Here are the Fermi velocity, mean nearest-neighbour distance and lattice parameter c I got for 11 crystals of space group P4/mmm. All values were calculated in VASP 6.6.1 with PBE+rVV10L.

```
crystal  mean Fermi velocity (×10⁵ m/s)  mean nearest-neighbour distance (Å)   c (Å)
TaAl                              5.687                                 2.83  4.1887
TiAl                              3.655                                 2.82  4.0566
TiTaW2                            4.761                                 2.78  3.2042
FePt                              5.079                                 2.69  3.7534
FeNi                              4.659                                 2.50  3.5701
NaInO                             5.458                                 2.30  4.4994
ZrNbC2                            6.603                                 2.29  4.5817
HfNbC2                            6.936                                 2.28  4.5549
HfNbCN                            7.609                                 2.25  4.5574
TiNbC2                            6.141                                 2.21  4.4147
TiNbCN                            6.982                                 2.19  4.3787
```

HfNbCN had the highest Fermi velocity in the table (7.609 ×10⁵ m/s), and TiAl had the lowest Fermi velocity (3.655 ×10⁵ m/s). Crystals with a higher Fermi velocity mostly had a larger lattice parameter c as well. This did not hold for TiTaW2 compared with TiAl. With a higher Fermi velocity of 4.761 ×10⁵ m/s against 3.655 ×10⁵ m/s, TiTaW2 still had a smaller lattice parameter c, 3.2042 Å against 4.0566 Å.